# Results for crystals of space group Pmmm: density and magnetocrystalline anisotropy per volume

This table holds the calculated density and magnetocrystalline anisotropy per volume of 6 crystals of space group Pmmm. The calculations were done in the unnamed plane-wave code at the LDA level.

```json
[
  {"crystal": "MnAlNiIr", "density (g/cm³)": 11.18, "magnetic anisotropy per volume, positive for an easy axis (MJ/m³)": -11.5},
  {"crystal": "MnAlNiAu", "density (g/cm³)": 10.87, "magnetic anisotropy per volume, positive for an easy axis (MJ/m³)": -1.0},
  {"crystal": "MnInNiRh", "density (g/cm³)": 10.02, "magnetic anisotropy per volume, positive for an easy axis (MJ/m³)": -0.9},
  {"crystal": "MnZnNiRh", "density (g/cm³)": 9.72, "magnetic anisotropy per volume, positive for an easy axis (MJ/m³)": -0.2},
  {"crystal": "MnGaNiRh", "density (g/cm³)": 9.69, "magnetic anisotropy per volume, positive for an easy axis (MJ/m³)": -1.5},
  {"crystal": "MnAlNiRh", "density (g/cm³)": 8.28, "magnetic anisotropy per volume, positive for an easy axis (MJ/m³)": -1.2}
]
```

If you sort the crystals by density, the magnetocrystalline anisotropy per volume does not rise or fall in any clear pattern. The magnetocrystalline anisotropy per volume is highest for MnZnNiRh (-0.2 MJ/m³) and lowest for MnAlNiIr (-11.5 MJ/m³). The 3 crystals that contain aluminium have a mean magnetocrystalline anisotropy per volume of -4.6 MJ/m³, while the others average -0.9 MJ/m³.